Listed here are 6 crystals of space group P6_3/mcm with their Poisson's ratio, elastic constant C33, elastic constant C11 and Debye temperature, as calculated with PET-OMat-S in UPET 0.3.1.

```
crystal,Poisson's ratio,C33 (GPa),C11 (GPa),elastic Debye temperature (K)
Nb5P6,0.2967,168.2,172.5,398
Mn5Ga3,0.2711,136.0,160.4,328
Zr5AuSn3,0.2708,181.3,199.6,310
Zr5Sn3,0.2924,187.9,179.2,299
Lu5Sn3,0.2220,120.0,146.2,247
La5Pb3Br,0.2698,54.2,96.5,186
```

No crystal here exceeds the elastic constant C33 of Zr5Sn3, which is 187.9 GPa, and none falls below that of La5Pb3Br, which is 54.2 GPa. A higher elastic constant C11 mostly goes with a higher elastic constant C33 in this table.

Zr5AuSn3 has a higher elastic constant C11 than Zr5Sn3 (199.6 GPa against 179.2 GPa), yet its elastic constant C33 is lower: 181.3 GPa against 187.9 GPa. I compared the 3 crystals that contain tin with the remainder. Their mean elastic constant C33 is 163.1 GPa, that of the others 119.5 GPa.